# Table of maximum shift of a host atom and outward shift of the neighbours: point defects in crystals that contain silicon

Listed below are 9 point defects in crystals that contain silicon together with their maximum shift of a host atom and outward shift of the neighbours. The values come from SevenNet-0 calculations performed in SevenNet 0.13.0.

```
crystal      crystal structure                                                                                        defect  max. shift of a host atom (Å)  mean outward shift of neighbours (Å)
Si3Ge7                     R3m                                                    Si vacancy (site 3 of 3), cell of 39 atoms                          2.006                                  -0.5
Si2GeN4                     Cc                                             Ge-on-Si antisite (site 2 of 2), cell of 28 atoms                          0.104                                   0.1
Ti2NbSi2                P4/mbm                                                           Nb-on-Ti antisite, cell of 30 atoms                          0.034                                   0.0
TaSiC2                  P6_3mc                                           C vacancy (next to 3 Si and 1 Ta), cell of 31 atoms                          0.204                                  -0.1
SiGeO4                    Cmmm  O vacancy (next to 1 Ge and 2 Si), +1.6% biaxial strain in the (001) plane, cell of 23 atoms                          0.785                                  -0.2
RuSi                     P2_13                                                           Ru-on-Si antisite, cell of 32 atoms                          0.130                                   0.0
Ni3PdRu4Si4                 Pm                                    Si vacancy (next to 6 Ni, 1 Pd and 2 Ru), cell of 23 atoms                          0.259                                   0.0
Nb3WSi8                   Immm                                                    Si vacancy (site 1 of 3), cell of 35 atoms                          0.271                                   0.0
SiGeN2O                     Cm                                                    O vacancy (next to 2 Ge), cell of 29 atoms                          0.277                                  -0.3
```

The maximum shifts of a host atom range from 0.034 Å for the Nb-on-Ti antisite in Ti2NbSi2 to 2.006 Å for the Si vacancy in Si3Ge7. There is a general tendency for the outward shift of the neighbours to decrease as the maximum shift of a host atom increases, with some departures from it.

The trend does not hold for the Si vacancy in Nb3WSi8 and the C vacancy in TaSiC2. Although the maximum shift of a host atom of the Si vacancy in Nb3WSi8 is larger (0.271 Å compared with 0.204 Å), its outward shift of the neighbours of 0.0 Å is larger than the -0.1 Å of the C vacancy in TaSiC2. Splitting the table by whether the crystals contain germanium gives mean maximum shifts of a host atom of 0.793 Å for those 4 and 0.180 Å for the rest.